Let's look at 17 crystals that contain gallium. We use SIESTA with LDA to calculate their minimum direct gaps, and the table sums them up. The geometry comes from another method: we relax each crystal structure with PBE+D3(BJ) before computing anything else. We don't compute the mean atomic mass. It follows directly from the chemical formula.

```
crystal,structure,minimum direct gap (eV),mean atomic mass (u)
GaInSe2,P-3m1,0.21,85.6
Ga2TeSe,P-3m1,0.26,86.5
Ga2TeSe,R3m,0.31,86.5
Ga6In6TeSe9S2,P31m,0.40,83.7
Ga4Te2SeS,Cm,0.47,80.6
Ga7InSe8,P3m1,0.48,77.2
GaB5P2N4,Amm2,0.61,20.1
GaIn3S4,P3m1,0.65,67.8
Ga8Se7S,Cm,0.68,71.4
Ga4Se3S,P3m1,0.77,68.5
Ga6TeSe2S3,Cm,0.82,66.7
Ga8Se5S3,Pm,0.96,65.6
Al2Ga2Se3S,P3m1,1.41,57.8
GaS,R3m,1.49,50.9
GaS,P6_3/mmc,1.51,50.9
GaAlN2,P-6m2,2.07,31.2
AlGaB2N4,P-6m2,2.61,21.8
```

If we compare any two crystals, the one with the higher mean atomic mass most often has the smaller minimum direct gap. Compare Ga8Se5S3 with GaB5P2N4. With 65.6 u against 20.1 u, Ga8Se5S3 has the higher mean atomic mass, yet its minimum direct gap of 0.96 eV comes out larger than the 0.61 eV we find for GaB5P2N4.

Averaging the minimum direct gap over the 3 crystals that contain aluminium gives 2.03 eV. Over the remaining crystals it gives 0.69 eV. AlGaB2N4 has the largest minimum direct gap in the table, 2.61 eV, and GaInSe2 has the smallest, 0.21 eV.